For 7 crystals of space group I-4m2, the shear modulus and transverse speed of sound given here were obtained from LDA calculations carried out with VASP.

| crystal | shear modulus (GPa) | transverse speed of sound (km/s) |
|---|---|---|
| TaSi2C3 | 83.10 | 3.55 |
| Si2Ge3C | 66.52 | 3.84 |
| Si5Sn | 51.67 | 3.97 |
| Ga5SbAs2P2 | 45.41 | 2.98 |
| Al5SbAs2P2 | 39.96 | 3.41 |
| In3As2P | 29.52 | 2.32 |
| In5SbAs2P2 | 27.88 | 2.26 |

The transverse speed of sound and the shear modulus tend to rise together: where the transverse speed of sound is higher, the shear modulus is mostly higher too. This is not without exceptions. Si5Sn, whose transverse speed of sound of 3.97 km/s is higher than that of TaSi2C3 (3.55 km/s), has a shear modulus of 51.67 GPa, which is lower than the 83.10 GPa of TaSi2C3. Averaged over the 3 entries that contain silicon, the transverse speed of sound is 3.79 km/s, compared with 2.74 km/s for the rest. The transverse speed of sound is highest for Si5Sn, at 3.97 km/s, and lowest for In5SbAs2P2, at 2.26 km/s. Going down the group in the series Al5SbAs2P2 3.41 km/s, Ga5SbAs2P2 2.98 km/s, In5SbAs2P2 2.26 km/s, the transverse speed of sound falls at each step.